Films that contain nickel: calculated work function and density of states near the Fermi level

Table 1 gives calculated values of work function and density of states near the Fermi level for 7 films that contain nickel. The calculations used PBEsol and were run in Quantum ESPRESSO.

| crystal | crystal structure | film | work function (eV) | DOS within 0.2 eV of the Fermi level (states/eV per atom) |
|---|---|---|---|---|
| ZnBe2Ni3(110) | – | 11 Å, Zn at the surface | 4.59 | 0.308 |
| Ni2PdSi3(010) | – | 10 Å, Pd at the surface | 4.95 | 0.310 |
| NiCu5(010) | Cmmm | 10.6 Å | 4.75 | 0.416 |
| Ni4Si3Ge(100) | – | 10 Å, Ge at the surface | 4.73 | 0.425 |
| AlFeCoNi(110) | P4mm | 6.1 Å | 4.85 | 0.515 |
| CoNi2Si6(11-20) | P-3m1 | 5.7 Å | 5.02 | 0.530 |
| Ni2Pt2SiGe(11-20) | P3m1 | 3.9 Å | 5.05 | 0.676 |

Where the work function is larger, the density of states near the Fermi level is usually higher as well. Ni2PdSi3(010) runs against this tendency when compared with Ni4Si3Ge(100). Its work function is larger, with 4.95 eV as opposed to 4.73 eV. Its density of states near the Fermi level, however, is lower, with 0.310 states/eV per atom as opposed to 0.425 states/eV per atom.